Calculated distance to the site's neighbours and density of states near the Fermi level of point defects in crystals that contain iron

Calculations with LDA, carried out in the unnamed plane-wave code, provide the distance to the site's neighbours and density of states near the Fermi level of the 8 point defects in crystals that contain iron listed in the table below.

```
crystal    crystal structure                      defect  mean distance to neighbours (Å)  DOS within 0.4 eV of the Fermi level (states/eV per atom)
Cr3Fe3Ir2              P-6m2  Pt-doped, cell of 24 atoms                           2.5666                                                        1.0
FeS                        –             5.56% Li, sheet                           2.2411                                                        0.5
TiFe2               P6_3/mmc                       25% V                           2.6995                                                        1.3
FeNiPt2               P4/mmm  Pd-doped, cell of 32 atoms                           2.6755                                                        1.0
Fe7Mo6                  R-3m                     16.7% V                           2.7625                                                        1.3
MnFe               CsCl type                      25% Zn                           2.3883                                                        1.5
FeCo2Pt                 C2/m                    12.5% Ni                           2.5428                                                        1.2
MnFe5Se6               P-3m1                      20% In                           3.2502                                                        0.9
```

The density of states near the Fermi level ranges from 0.5 states/eV per atom for FeS with 5.56% Li to 1.5 states/eV per atom for MnFe with 25% Zn. For the crystals considered here, the density of states near the Fermi level and the distance to the site's neighbours vary largely independently of each other.